For 17 films with (010) faces I calculated the electron affinity, surface energy, band gap and mean nearest-neighbour distance with PBEsol, using the unnamed code, and collected the results below.

| crystal | crystal structure | film | electron affinity (eV) | surface energy (J/m²) | band gap (eV) | mean nearest-neighbour distance (Å) |
|---|---|---|---|---|---|---|
| Ga2O3(010) | Pbcn | 5.0 Å | 5.309 | 1.483 | 1.26 | 1.881 |
| In3BiS6(010) | P2_1/m | 7.7 Å | 4.771 | 0.435 | 1.32 | 2.479 |
| AlIn2P3(010) | Imm2 | 6.1 Å | 4.682 | 0.791 | 0.59 | 2.439 |
| HgP4(010) | P2_1/c | 10.4 Å | 4.472 | 0.642 | 0.48 | 2.265 |
| Mg2TaN3(010) | C2/m | 13.9 Å | 4.347 | 3.207 | 0.26 | 2.075 |
| Ge2BiSbTe5(010) | Cm | 12.1 Å | 4.085 | 0.213 | 0.50 | 2.804 |
| Cd4Se3S(010) | Cm | 6.4 Å | 4.071 | 0.345 | 1.82 | 2.539 |
| Si4Ge3SnC2(010) | Cm | 3.6 Å | 4.032 | 0.929 | 0.86 | 1.990 |
| AlGaO3(010) | Cc | 5.6 Å | 4.012 | 1.097 | 3.15 | 1.720 |
| Ag2Te(010) | P2_1/c | 4.4 Å | 3.986 | 0.350 | 0.26 | 2.708 |
| Ta2O5(010) | Cmmm | 6.5 Å | 3.725 | 0.769 | 1.93 | 1.923 |
| ZnGaAgSe3(010) | Cm | 4.0 Å | 3.679 | 0.287 | 1.83 | 2.381 |
| Y2ScGaN4(010) | Cm | 8.1 Å | 2.829 | 2.200 | 0.62 | 2.065 |
| LaSbO4(010) | Pbcn | 12.9 Å | 2.561 | 0.977 | 2.76 | 2.031 |
| LaTaO4(010) | P2/c | 5.7 Å | 2.560 | 0.603 | 4.29 | 1.962 |
| ScAlN2(010) | Pna2_1 | 13.7 Å | 2.042 | 1.860 | 2.38 | 1.909 |
| CsCN(010) | Amm2 | 8.6 Å | 1.362 | 0.133 | 4.31 | 1.850 |

As a rule, though with exceptions, the mean nearest-neighbour distance is smaller where the band gap is larger. Cd4Se3S(010) and Mg2TaN3(010) go against this. Cd4Se3S(010) has the larger band gap of the two (1.82 eV against 0.26 eV), yet its mean nearest-neighbour distance is larger: 2.539 Å against 2.075 Å. The 5 crystals that contain oxygen have a mean band gap of 2.68 eV, the others one of 1.27 eV.